Maximum gap near the Fermi level, distance to the site's neighbours and change in volume per atom of bismuth-doped crystals that contain silicon

Here 14 bismuth-doped crystals that contain silicon appear with their maximum gap near the Fermi level, distance to the site's neighbours and change in volume per atom, each computed with r2SCAN using the unnamed code.

```
crystal      crystal structure                      defect  max. gap near the Fermi level (eV)  mean distance to neighbours (Å)  change in volume (%)
SiSn6O8                  F-43m  Bi-doped, cell of 30 atoms                                 0.4                            2.169                  −0.8
Ca3SiO                    Imma  Bi-doped, cell of 40 atoms                                 0.3                            3.416                   0.8
In2Si2O7                  C2/m  Bi-doped, cell of 33 atoms                                 3.6                            2.369                   1.9
Y2Si2O7                 P2_1/m  Bi-doped, cell of 44 atoms                                 3.6                            2.090                   1.9
CdCuAgSiSe4                I-4  Bi-doped, cell of 32 atoms                                 0.3                            2.854                   1.9
Si                        C2/m  Bi-doped, cell of 32 atoms                                 0.3                            2.686                   2.5
BeSiN2                  Pna2_1  Bi-doped, cell of 64 atoms                                 2.4                            2.131                   2.8
Si3Ge5Sn2                 Imm2  Bi-doped, cell of 30 atoms                                 0.3                            2.741                   3.7
Mg2SiO4                  P-3m1  Bi-doped, cell of 42 atoms                                 3.1                            2.097                   3.8
SiC                     P6_3mc  Bi-doped, cell of 32 atoms                                 1.6                            2.167                   4.5
SiO2                      C2/c  Bi-doped, cell of 24 atoms                                 4.2                            2.099                   4.7
Cd2SiGeO6                   R3  Bi-doped, cell of 40 atoms                                 1.0                            2.193                   5.0
Si2GeO6                     C2  Bi-doped, cell of 36 atoms                                 3.7                            2.101                   6.9
SrSiO3        cubic perovskite  Bi-doped, cell of 40 atoms                                 3.5                            2.326                  18.7
```

Compare Bi-doped SiSn6O8 and Bi-doped BeSiN2: similar distances to the site's neighbours (2.169 Å, 2.131 Å), clearly different maximum gaps near the Fermi level (0.4 eV, 2.4 eV). A larger distance to the site's neighbours tends to go with a smaller maximum gap near the Fermi level. Bi-doped In2Si2O7 and Bi-doped SiC go against this tendency: Bi-doped In2Si2O7 has the larger distance to the site's neighbours (2.369 Å against 2.167 Å), yet its maximum gap near the Fermi level is larger (3.6 eV against 1.6 eV).